### Computed density, formation energy and mean nearest-neighbour distance of crystals of space group Pmm2

The values of density, formation energy and mean nearest-neighbour distance in the table come from PBE calculations in SIESTA on 9 crystals of space group Pmm2.

| crystal | density (g/cm³) | formation energy (eV/atom) | mean nearest-neighbour distance (Å) |
|---|---|---|---|
| Zr3HfSe8 | 6.1 | −1.1099 | 2.69 |
| InCuSO | 5.2 | −0.6616 | 2.19 |
| Ni6Sn2BiSb | 9.4 | 0.0777 | 2.52 |
| In3Ag3Sb2 | 7.2 | 0.0916 | 2.87 |
| Sr2ZrSnO6 | 5.6 | −2.8536 | 2.22 |
| Zr3Hf4Sn | 10.1 | −0.0806 | 3.13 |
| In4Sb3P | 5.2 | −0.1244 | 2.74 |
| NaInSO | 3.6 | −1.1592 | 2.29 |
| RbLaSeO | 4.1 | −2.0879 | 2.62 |

Crystals with a higher formation energy mostly have a higher density as well. An exception is In3Ag3Sb2, whose formation energy of 0.0916 eV/atom is higher than that of Zr3Hf4Sn (−0.0806 eV/atom), while its density, 7.2 g/cm³, is lower than that of Zr3Hf4Sn, 10.1 g/cm³. Zr3Hf4Sn shows the highest density in the table (10.1 g/cm³), while NaInSO shows the lowest (3.6 g/cm³).